We computed the band gap and ionisation energy of 7 sheets that contain sulfur with LDA in VASP. The values are listed below. The geometries entering these calculations come from a prior relaxation with rev-vdW-DF2.

```
crystal            form  band gap (eV)  ionisation energy (eV)
Ge4Te2SeS  single layer           0.74                     4.7
Ge4SeS3    single layer           1.12                     4.8
Ge2SeS     single layer           1.19                     4.8
GeS            4 layers           1.22                     5.1
GeSnS3         2 layers           1.41                     5.7
PdS2       single layer           1.24                     5.8
GePbS3     single layer           2.12                     6.1
```

Looking down the table, one sees that the band gap mostly follows the ionisation energy: crystals with a higher ionisation energy usually have a larger band gap. PdS2 is an exception to this trend: its ionisation energy is higher than that of GeSnS3 (5.8 eV against 5.7 eV), yet its band gap is smaller (1.24 eV against 1.41 eV). Among the crystals in the table, GePbS3 has the largest band gap (2.12 eV) and Ge4Te2SeS has the smallest band gap (0.74 eV). Averaged over the 3 crystals that contain selenium, the band gap is 1.02 eV. For the others, the mean is 1.50 eV.